# Density of states near the Fermi level and Fermi velocity computed for crystals of space group P4/mmm

The density of states near the Fermi level and Fermi velocity given below for 9 crystals of space group P4/mmm come from calculations with LDA+SOC in FLEUR MaX-R8.1. Before the calculations, the structures were relaxed with a different method, PBE. The mean atomic mass listed in the table is taken from the formula rather than from the calculations.

| crystal | DOS within 0.2 eV of the Fermi level (states/eV per atom) | mean atomic mass (u) | mean Fermi velocity (×10⁵ m/s) |
|---|---|---|---|
| TiNbC2 | 0.330 | 41.20 | 6.1 |
| NbVC2 | 0.524 | 41.97 | 5.0 |
| ZrNbC2 | 0.322 | 52.04 | 6.5 |
| TiTaC2 | 0.310 | 63.21 | 6.6 |
| TaVC2 | 0.513 | 63.98 | 5.1 |
| HfNbC2 | 0.311 | 73.85 | 6.8 |
| TaNbC2 | 0.341 | 74.47 | 8.3 |
| TiRh | 1.268 | 75.39 | 3.5 |
| HfTaC2 | 0.286 | 95.87 | 7.5 |

On the whole, crystals with a higher density of states near the Fermi level tend to have a lower Fermi velocity, although the trend is not without exceptions. A counterexample is TaNbC2, whose density of states near the Fermi level (0.341 states/eV per atom) is higher than that of TiTaC2 (0.310 states/eV per atom) but whose Fermi velocity (8.3 ×10⁵ m/s) is higher than the value for TiTaC2 (6.6 ×10⁵ m/s).